## Computed band gap and minimum optical phonon frequency for a set of crystals of three elements

Listed below are the band gap and minimum optical phonon frequency of 11 crystals of three elements, as obtained from calculations at the PBEsol level with VASP 6.6.1. The mean atomic mass is determined by the formula of each crystal and is therefore independent of the calculations.

| crystal | band gap (eV) | mean atomic mass (u) | min. optical phonon at Γ (cm⁻¹) |
|---|---|---|---|
| GaPO4 (P3_121) | 4.58 | 27.4 | 49.1 |
| CsSrH3 (cubic perovskite) | 2.52 | 44.7 | 64.8 |
| Mg3SbP (P3m1) | 0.62 | 45.1 | 108.7 |
| ZnCuN (half-Heusler) | 0.00 | 47.6 | −233.9 |
| CoRu3Si8 (Pm-3m) | 0.00 | 48.9 | −73.5 |
| NiRuSi2 (P4/mmm) | 0.00 | 54.0 | 128.2 |
| K4HgP2 (R-3m) | 0.98 | 59.8 | 52.2 |
| NbCo2Cu (P4/mmm) | 0.00 | 68.6 | 157.1 |
| Al3GaSb4 (Cm) | 0.72 | 79.7 | 44.9 |
| LiAgSb2 (P4/nmm) | 0.00 | 89.6 | −46.6 |
| BaHgBi (P-6m2) | 0.00 | 182.3 | −44.3 |

For the crystals listed, minimum optical phonon frequency and band gap appear to be unrelated, at least in any clear way. Among the crystals in the table, NbCo2Cu has the highest minimum optical phonon frequency, at 157.1 cm⁻¹, and ZnCuN has the lowest minimum optical phonon frequency, at −233.9 cm⁻¹.

Where a phonon frequency in the table is listed as negative, it stands for an imaginary frequency, and the structure is accordingly not stable in this form.